# Crystals of space group Pmm2 that contain sulfur: computed band gap, formation energy, volume per atom and effective electron mass

The band gap, formation energy, volume per atom and effective electron mass of 13 crystals of space group Pmm2 that contain sulfur, calculated at the PBE level with GPAW 26.7.0, are listed in the table.

| crystal | band gap (eV) | formation energy (eV/atom) | volume per atom (Å³) | electron mass (mₑ) |
|---|---|---|---|---|
| Cd8Te6SeS | 0.457 | -0.494 | 33.65 | 0.055 |
| MgCdSeS | 1.587 | -0.988 | 26.23 | 0.170 |
| Cd4TeS3 | 0.409 | -0.587 | 28.10 | 0.086 |
| Mg2CdHgTe3S | 0.760 | -0.651 | 32.42 | 0.111 |
| BaTiH2S2 | 0.676 | -0.919 | 15.44 | 0.535 |
| CaCdSeS | 1.703 | -1.213 | 30.51 | 0.232 |
| GePb3Te2SeS | 0.561 | -0.365 | 30.24 | 0.147 |
| MgMnSeS | 0.888 | -0.882 | 24.33 | 1.585 |
| NaYSO | 1.926 | -2.088 | 23.21 | 0.461 |
| MgCdHg2S4 | 0.689 | -0.612 | 25.68 | 0.102 |
| YAgSO | 0.704 | -1.634 | 18.96 | 0.472 |
| Cd4TeSe2S | 0.349 | -0.582 | 30.01 | 0.059 |
| Pb2SeS | 0.427 | -0.544 | 28.70 | 0.123 |

With 33.65 Å³, the volume per atom of Cd8Te6SeS is the largest in the set. The smallest volume per atom, 15.44 Å³, is calculated for BaTiH2S2. As a general tendency, crystals whose volume per atom is larger have a smaller effective electron mass. This tendency is not followed by CaCdSeS and MgCdHg2S4. Although the volume per atom of CaCdSeS is larger (30.51 Å³ against 25.68 Å³), its effective electron mass of 0.232 mₑ is larger than the 0.102 mₑ of MgCdHg2S4. For the 5 crystals that contain tellurium, the volume per atom averages 30.88 Å³, against 24.13 Å³ for all other entries.